Below are 11 crystals of space group P2/m that contain carbon with their formation energy and lattice parameter b, all calculated with PBE using VASP.

| crystal | formation energy (eV/atom) | b (Å) |
|---|---|---|
| ZrTaC2 | -0.824 | 3.241 |
| TiTaNb2C4 | -0.725 | 3.144 |
| TiTaC2 | -0.830 | 3.124 |
| Zr3Ti3V2C4N4 | -1.173 | 3.122 |
| MgCdB4C4 | 0.038 | 2.779 |
| GaAgB4C4 | 0.186 | 2.778 |
| AlAgB4C4 | 0.049 | 2.769 |
| MgZnB4C4 | -0.016 | 2.761 |
| Li3HgB4C4 | -0.128 | 2.758 |
| MgHgB4C4 | 0.101 | 2.743 |
| AgAuB4C4 | 0.256 | 2.740 |

At 0.256 eV/atom, the formation energy of AgAuB4C4 is the highest. At -1.173 eV/atom, that of Zr3Ti3V2C4N4 is the lowest. Where the lattice parameter b is larger, the formation energy tends to be lower. GaAgB4C4 and Li3HgB4C4 go against it. Although the lattice parameter b of GaAgB4C4 (2.778 Å) is larger than that of Li3HgB4C4 (2.758 Å), its formation energy (0.186 eV/atom) is higher than the -0.128 eV/atom of Li3HgB4C4.